**Films that contain silicon: work function and density of states near the Fermi level**

SIESTA calculations with PW91 give the work function and density of states near the Fermi level listed here for 10 films that contain silicon. All geometries come from an earlier relaxation with PBEsol.

| crystal | crystal structure | film | work function (eV) | DOS within 0.2 eV of the Fermi level (states/eV per atom) |
|---|---|---|---|---|
| ScCuSi(10-10) | P-62m | 16.4 Å | 2.828 | 0.27 |
| ZrWSi(010) | Ima2 | 6.2 Å | 3.022 | 1.12 |
| SrAl2Si2(10-11) | P-3m1 | 9.7 Å | 3.257 | 0.06 |
| ZrHfSi2(100) | Pmn2_1 | 3.8 Å | 3.740 | 0.59 |
| WMoSi3Ge(110) | P4mm | 9.1 Å | 4.202 | 0.48 |
| CoNi2PtSi4(010) | – | 12 Å, Pt at the surface | 4.357 | 0.44 |
| TiPdSi2(010) | P2_1/m | 3.5 Å | 4.385 | 0.76 |
| CoPtSiGe(100) | Pmn2_1 | 7.0 Å | 4.610 | 0.65 |
| CoPtSi2(100) | Pmn2_1 | 10.3 Å | 4.651 | 0.38 |
| Si3C(100) | Pmn2_1 | 8.4 Å | 4.713 | 0.17 |

No clear trend links the density of states near the Fermi level to the work function in these crystals.